**Crystals of four elements: calculated band gaps**

Calculated values of band gaps are reported here for 15 crystals of four elements. They were obtained with CP2K at the optB88-vdW level. The crystal structures had previously been relaxed with PBEsol. The mean atomic mass is fixed by the chemical formula and is therefore not a result of the calculations.

| crystal | mean atomic mass (u) | band gap (eV) |
|---|---|---|
| SrSc2HfO6 (Imm2) | 45 | 3.90 |
| Sr2TiSnO6 (Fm-3m) | 44 | 3.20 |
| Mg2GeSnN4 (Pc) | 37 | 2.06 |
| Sc3AlInN5 (Imm2) | 35 | 1.11 |
| Zn5TeSe2S2 (Imm2) | 68 | 1.08 |
| YScGa2N4 (R3m) | 41 | 0.74 |
| NaHfCuSe3 (Pnma) | 84 | 0.43 |
| ZnCu2GeS4 (I-42m) | 49 | 0.35 |
| Mg2ZnHgS4 (P4mm) | 55 | 0.00 |
| Hf2TaC2N (P-3m1) | 96 | 0.00 |
| HfTi3ZnAu (Cm) | 97 | 0.00 |
| GaInTeSe (P4mm) | 98 | 0.00 |
| SrHfBiSb (R3m) | 149 | 0.00 |
| GeSnSb4Se8 (Cm) | 94 | 0.00 |
| SrHfRu4Si4 (C2/m) | 78 | 0.00 |

In most cases, a crystal whose mean atomic mass is higher has a band gap that is smaller. A comparison of SrSc2HfO6 and Sc3AlInN5 runs against this tendency. SrSc2HfO6 has the higher mean atomic mass of the two (45 u against 35 u), while its band gap (3.90 eV) is larger than that of Sc3AlInN5 (1.11 eV). Of the crystals listed, 3 contain scandium. Their band gap averages 1.92 eV, whereas the remaining crystals average 0.59 eV.